We calculated band gaps for 9 crystals of space group P6_3/mmc that contain oxygen. The runs used mBJ in VASP. Results are in the table. Before these calculations, the structures were relaxed with r2SCAN. Mean atomic mass comes from the chemical formula, not from the calculations.

\begin{tabular}{lrr}
\hline
crystal & mean atomic mass (u) & band gap (eV) \\
\hline
Li2CO3 & 12.3 & 6.7 \\
Na2CO3 & 17.7 & 7.4 \\
K2CO3 & 23.0 & 7.4 \\
ScAlO3 & 24.0 & 5.4 \\
ScGaO3 & 32.5 & 5.1 \\
YInCd2O5 & 56.5 & 2.7 \\
AlBiO3 & 56.8 & 2.6 \\
LuGaO3 & 58.5 & 4.4 \\
HfPbO3 & 86.7 & 4.1 \\
\hline
\end{tabular}

The 3 crystals that contain carbon have a mean band gap of 7.2 eV. The others average 4.0 eV. Crystals with a larger band gap mostly have a lower mean atomic mass. An exception: LuGaO3 has a larger band gap than YInCd2O5 (4.4 eV, 2.7 eV), but a higher mean atomic mass (58.5 u, 56.5 u).